The unnamed code was used with PBEsol to calculate the elastic constant C12, elastic constant C44 and density of the 11 crystals of space group I4/m tabulated below.

```
crystal   C12 (GPa)  C44 (GPa)  density (g/cm³)
Sr4CaO5       55.19         57            4.835
Sc5As4Se      47.92         45            5.070
Sc5GeTe4      41.36         26            5.668
Tl2TeS4       −3.99          4            5.931
In2Te5         3.57         12            6.199
Ba4PbO5       55.74         33            6.962
Y4HfN5        95.64        134            7.391
Ag4TeSe5      55.70         15            7.589
Nb5Se4       113.59         78            7.836
Ni4W         195.30        160           12.333
TaPt4        210.55        138           20.811
```

In most cases, the entries with a higher density are also those with a higher elastic constant C12. One counter-example is Tl2TeS4, whose density of 5.931 g/cm³ is higher than the 4.835 g/cm³ of Sr4CaO5. Even so, its elastic constant C12 is lower, at −3.99 GPa compared with 55.19 GPa. A further case is In2Te5, whose density (6.199 g/cm³) is higher than that of Sc5As4Se (5.070 g/cm³) but whose elastic constant C12 (3.57 GPa) is lower than that of Sc5As4Se (47.92 GPa). At 20.811 g/cm³, the density of TaPt4 is the highest in the table, whereas that of Sr4CaO5, at 4.835 g/cm³, is the lowest.